Calculated bulk modulus and mean nearest-neighbour distance for crystals of four elements

Below are the bulk modulus and mean nearest-neighbour distance of 12 crystals of four elements. All values were calculated with MACE-MPA-0+D3(BJ) in MACE.

| crystal | bulk modulus (GPa) | mean nearest-neighbour distance (Å) |
|---|---|---|
| Mg2ZnCdCl8 (P-1) | 28.0 | 2.50 |
| Al4TeSe2S (P3) | 33.1 | 2.43 |
| NbReWS6 (Cm) | 58.2 | 2.41 |
| ZnCdBi4O12 (Pm) | 88.6 | 2.13 |
| CaAl2Ga2O7 (P-1) | 104.7 | 1.82 |
| SrZr2PbO6 (Amm2) | 124.8 | 2.17 |
| TaPb2BiO6 (C2/m) | 128.6 | 2.15 |
| ScInCu2O4 (C2/m) | 129.6 | 1.92 |
| Li2TaAsO6 (R-3) | 169.2 | 1.89 |
| ScZnGaO4 (Imma) | 173.5 | 2.02 |
| Zn2Al3GaO8 (R-3m) | 195.8 | 1.94 |
| Al2GaInO6 (P-3m1) | 196.6 | 1.92 |

Al2GaInO6 has the highest bulk modulus in the table, 196.6 GPa, and Mg2ZnCdCl8 has the lowest, 28.0 GPa. The bulk modulus and the mean nearest-neighbour distance tend to move in opposite directions: a higher bulk modulus usually goes with a smaller mean nearest-neighbour distance. ScZnGaO4 goes against this tendency: its bulk modulus is higher than that of CaAl2Ga2O7 (173.5 GPa against 104.7 GPa), yet its mean nearest-neighbour distance is larger (2.02 Å against 1.82 Å). The 9 crystals that contain oxygen have a mean bulk modulus of 145.7 GPa, while the others have one of 39.8 GPa.

Some of the crystals considered here exist only on paper, and the calculations do not show whether all of them can be made.